We ran r2SCAN calculations in VASP for 9 crystals of space group C2 that contain germanium. The table shows the resulting lattice parameter c and density of states near the Fermi level.

```
crystal,c (Å),DOS within 0.2 eV of the Fermi level (states/eV per atom)
V2Si3Ge,4.79,0.464
Ti2Si3Ge,4.93,0.346
TiNbSi2Ge2,4.99,0.274
Ti2SiGe3,5.01,0.335
HfTiSi2Ge2,5.07,0.322
Hf2Si3Ge,5.13,0.281
Zr2Si3Ge,5.19,0.309
Ta3Si5Ge,6.59,0.311
TiTa2Si3Ge3,6.67,0.240
```

Of all crystals in the table, V2Si3Ge has the highest density of states near the Fermi level (0.464 states/eV per atom). TiTa2Si3Ge3 has the lowest density of states near the Fermi level (0.240 states/eV per atom). Compare the density of states near the Fermi level and lattice parameter c columns. Mostly, where the density of states near the Fermi level is higher, the lattice parameter c is smaller. The trend is not strict. For Ta3Si5Ge the density of states near the Fermi level is 0.311 states/eV per atom, for TiNbSi2Ge2 it is 0.274 states/eV per atom. So Ta3Si5Ge has the higher density of states near the Fermi level. But the lattice parameter c of Ta3Si5Ge (6.59 Å) is larger than that of TiNbSi2Ge2 (4.99 Å). In the series Ti2Si3Ge 0.346 states/eV per atom, Zr2Si3Ge 0.309 states/eV per atom, Hf2Si3Ge 0.281 states/eV per atom, one element is replaced by the next one down its group. Each time, the density of states near the Fermi level decreases.